Computed distance to the site's neighbours, change in volume per atom and substitution energy across point defects in crystals that contain molybdenum

Here we collect 10 point defects in crystals that contain molybdenum and their distance to the site's neighbours, change in volume per atom and substitution energy. Every value was calculated with PBE+D3(BJ), using GPAW 26.7.0.

```
crystal   crystal structure                                                                defect  mean distance to neighbours (Å)  change in volume (%)  substitution energy (eV)
VMoSeS3                P3m1                                            Nb-doped, cell of 24 atoms                           2.4816                   1.6                      -0.3
MoSe2              P6_3/mmc                                             I-doped, cell of 24 atoms                           2.7635                   1.6                       1.4
MoSeS                 P-6m2                                            Sb-doped, cell of 24 atoms                           2.7160                   1.1                       1.9
WMoS4                 P-6m2                                            Nb-doped, cell of 24 atoms                           2.4341                   0.3                      -0.7
VMoSe2S2               P3m1                                            Sb-doped, cell of 24 atoms                           2.7810                  -0.1                       1.7
WMoTeSe3               P3m1                                            Sb-doped, cell of 36 atoms                           2.7856                  -0.6                       1.0
Mo2TeS3                P3m1                                            Sb-doped, cell of 24 atoms                           2.7937                  -0.6                       0.9
WMoSe4                P-6m2   V-doped, −1.6% biaxial strain in the (0001) plane, cell of 24 atoms                           2.4687                  -0.9                       0.2
MoS2               P6_3/mmc  Nb-doped, +1.5% biaxial strain in the (0001) plane, cell of 24 atoms                           2.4344                  -1.0                      -0.6
ZrMoS4                  R3m                                            Ta-doped, cell of 24 atoms                           2.4505                  -1.7                       0.8
```

The largest distance to the site's neighbours in the table belongs to Sb-doped Mo2TeS3 (2.7937 Å), the smallest distance to the site's neighbours to Nb-doped WMoS4 (2.4341 Å). There is a rough trend that the distance to the site's neighbours is larger where the substitution energy is higher. Sb-doped MoSeS and Sb-doped Mo2TeS3 do not follow this. The substitution energy of Sb-doped MoSeS is higher (1.9 eV versus 0.9 eV), but its distance to the site's neighbours of 2.7160 Å is smaller than the 2.7937 Å of Sb-doped Mo2TeS3. The defects are neutral, and their energies are for atoms exchanged with the pure elements.